A table of crystals with the half-Heusler structure and their Fermi velocities

GPAW was used to compute the Fermi velocities of 10 crystals with the half-Heusler structure with MS2. The table collects the results. These calculations start from structures that were already relaxed with PBEsol. No calculation went into the mean atomic mass. The formula determines it.

```
crystal,mean atomic mass (u),mean Fermi velocity (×10⁵ m/s)
NbNiSi,60,3.4
TiNiSb,76,3.1
TaNiSi,89,4.0
CdHgSb,145,9.0
CdCuSb,99,8.6
CdAuSb,144,9.2
CoMoSi,61,2.1
IrMoSi,105,3.8
CdAgSb,114,9.2
VNiSi,46,1.8
```

Crystals with a higher mean atomic mass mostly have a higher Fermi velocity as well. The rule is not strict, though. CdHgSb and CdAgSb go against the trend. The mean atomic mass is 145 u for CdHgSb and 114 u for CdAgSb. But the Fermi velocity is 9.0 ×10⁵ m/s for CdHgSb and 9.2 ×10⁵ m/s for CdAgSb, so it is lower for CdHgSb. Split the table in two. The 4 crystals that contain cadmium average 9.0 ×10⁵ m/s in Fermi velocity, the rest 3.0 ×10⁵ m/s.